This step of the workflow collects the pair interaction energy and density of states near the Fermi level of 7 point defects in crystals that contain titanium, each calculated with r2SCAN using the unnamed code.

<table>
<tr><th>crystal</th><th>crystal structure</th><th>defect</th><th>pair interaction energy, negative for attraction (eV)</th><th>DOS within 0.4 eV of the Fermi level (states/eV per atom)</th></tr>
<tr><td>TiAl</td><td>P4/mmm</td><td>close pair of Ge dopants, cell of 32 atoms</td><td>0.05</td><td>0.741</td></tr>
<tr><td>ZrTi4N5</td><td>C2/m</td><td>far pair of Mo dopants, cell of 30 atoms</td><td>0.00</td><td>0.376</td></tr>
<tr><td>TiAl2</td><td>I4_1/amd</td><td>far pair of Ge dopants, cell of 24 atoms</td><td>0.10</td><td>0.464</td></tr>
<tr><td>Ti3Se4</td><td>P6_3/m</td><td>middle pair of Mo dopants, cell of 28 atoms</td><td>-0.05</td><td>0.551</td></tr>
<tr><td>Ti</td><td>P6/mmm</td><td>far pair of Sn dopants, cell of 36 atoms</td><td>0.08</td><td>1.027</td></tr>
<tr><td>TiPt3Si4</td><td>Pm</td><td>middle pair of Ge dopants, cell of 32 atoms</td><td>0.09</td><td>0.439</td></tr>
<tr><td>TiCo</td><td>CsCl type</td><td>close pair of Fe dopants, cell of 32 atoms</td><td>0.02</td><td>0.576</td></tr>
</table>

Knowing the density of states near the Fermi level of a crystal in this set says little about its pair interaction energy. Looking at the pair interaction energy column, TiAl2 (far pair of Ge dopants) comes out on top with 0.10 eV and Ti3Se4 (middle pair of Mo dopants) at the bottom with -0.05 eV.